## Calculated maximum gap near the Fermi level and change in volume per atom for point defects in crystals that contain silicon

The following data cover 9 point defects in crystals that contain silicon. For each, the table gives the maximum gap near the Fermi level and change in volume per atom, calculated with PBEsol in VASP 6.6.1.

```
crystal	crystal structure	defect	max. gap near the Fermi level (eV)	change in volume (%)
Si3N4	P6_3/m	16.7% In	3.207	8.396
SiO2	C2/c	Se-doped, cell of 24 atoms	3.663	5.548
Si5GeN8	Pm	10% Sb	1.840	3.928
SiCO4	C222_1	Ge-doped, cell of 24 atoms	5.052	1.234
Si2GeN4	R3m	C-doped, cell of 28 atoms	1.754	1.040
SiC	P6_3mc	Ga-doped, cell of 48 atoms	1.645	0.757
Si4SnC5	R3m	6.25% P	0.383	-0.373
TiSiC2	R3m	6.25% N	1.134	-0.574
Si11Ge	P-4m2	4.55% B	0.259	-3.767
```

Of the crystals listed, Ge-doped SiCO4 has the largest maximum gap near the Fermi level, at 5.052 eV, and Si11Ge with 4.55% B has the smallest maximum gap near the Fermi level, at 0.259 eV. The change in volume per atom and the maximum gap near the Fermi level tend to go together here. Where the change in volume per atom is larger, the maximum gap near the Fermi level is mostly larger as well. Si3N4 with 16.7% In and Ge-doped SiCO4 show an exception. The change in volume per atom is larger for Si3N4 with 16.7% In (8.396 %, against 1.234 % for Ge-doped SiCO4), yet the maximum gap near the Fermi level of Si3N4 with 16.7% In is smaller: 3.207 eV against 5.052 eV.